### Crystals that contain nitrogen: band gap and bulk modulus

Calculations with RPBE, run in VASP, supplied the band gap and bulk modulus of the 10 crystals that contain nitrogen collected in the table below. The mean atomic mass shown alongside follows from the formula alone and is not a calculated result.

```
crystal,band gap (eV),bulk modulus (GPa),mean atomic mass (u)
AlN (rock salt),4.379,243,20
ScAl3N4 (Pm-3m),2.167,218,23
WN2 (P-6m2),1.025,348,71
ScAlN2 (P4/mmm),0.812,202,25
Nb4C3N (Pm-3m),0.000,289,53
Ti4C3N (Pm-3m),0.000,248,30
Al3NiN (Pm-3m),0.000,137,31
TiN (rock salt),0.000,262,31
NbN (rock salt),0.000,296,53
HfN (rock salt),0.000,258,96
```

Broadly speaking, a higher mean atomic mass goes hand in hand with a higher bulk modulus in this table. The trend does not always hold. Al3NiN has a higher mean atomic mass than AlN (31 u against 20 u), yet its bulk modulus is lower: 137 GPa compared with 243 GPa. Another counterexample comes from HfN and NbN. Although HfN has a higher mean atomic mass (96 u versus 53 u), its bulk modulus is lower than that of NbN, at 258 GPa against 296 GPa. Band gaps from RPBE generally fall below the measured gaps.